## Crystals that contain nitrogen: calculated elastic constant C12 and phonon-limited resistivity at 300 K

We collect here the elastic constant C12 and phonon-limited resistivity at 300 K of 9 crystals that contain nitrogen. Each value was computed with PBEsol using the unnamed code.

```
crystal    structure  C12 (GPa)  resistivity from phonons at 300 K (μΩ cm)
TaNb4C2N3      P-6m2      205.1                                         28
MgHf3N4        Pm-3m      106.0                                         13
Zr2HfTaN4      P-6m2      160.1                                         26
TiVMo2N4        P3m1      186.8                                         55
Nb4VC2N3       P-6m2      207.4                                         37
Hf2WCN2         P3m1      174.0                                         47
HfNb3CN3       Pm-3m      143.9                                         34
Ti3C2N        I4/mmm      166.4                                         14
Ti4BN3         Pm-3m      126.6                                         23
```

In most cases, a higher elastic constant C12 goes with a higher phonon-limited resistivity at 300 K. One exception concerns TaNb4C2N3 and Hf2WCN2. Of the two, TaNb4C2N3 has the higher elastic constant C12, at 205.1 GPa compared with 174.0 GPa. Its phonon-limited resistivity at 300 K of 28 μΩ cm is nevertheless lower than the 47 μΩ cm found for Hf2WCN2. A further exception is Nb4VC2N3, which has a higher elastic constant C12 than TiVMo2N4 (207.4 GPa against 186.8 GPa). Its phonon-limited resistivity at 300 K, however, is lower, at 37 μΩ cm against 55 μΩ cm. The 5 crystals that contain carbon have a mean elastic constant C12 of 179.4 GPa. The remaining crystals average 144.9 GPa. The elastic constant C12 ranges from 106.0 GPa for MgHf3N4 to 207.4 GPa for Nb4VC2N3.